The table lists 10 crystals of three elements with their mean nearest-neighbour distance, density and effective electron mass. We calculated these values with r2SCAN+D3(BJ)-ATM, using the unnamed plane-wave code.

```
crystal   structure  mean nearest-neighbour distance (Å)  density (g/cm³)  electron mass (mₑ)
TiSiO4      P-42_1m                               1.7990              4.3                2.29
ZrGeO4         P2/c                               1.9014              5.2                1.44
TiSiC2          R3m                               1.9251              3.6                0.71
MgZr2O5        Cmcm                               2.0232              4.4                1.57
LaBiO4         C2/c                               2.1182              7.7                0.43
NbCu3S4       P-43m                               2.3231              4.2                1.20
In4As3P        Cmm2                               2.5916              5.4                0.03
SrSnS2       P2_1/c                               2.6887              4.3                0.38
Ba3Zr2S7     I4/mmm                               2.6897              4.3                0.28
ScSbTe3        P2/m                               2.9215              5.8                0.36
```

The effective electron mass spans from 0.03 mₑ for In4As3P to 2.29 mₑ for TiSiO4. Crystals with a larger mean nearest-neighbour distance tend to have a smaller effective electron mass. The trend is not strict. ScSbTe3 and In4As3P run against this trend. ScSbTe3 has the larger mean nearest-neighbour distance (2.9215 Å against 2.5916 Å). Yet its effective electron mass is larger (0.36 mₑ against 0.03 mₑ).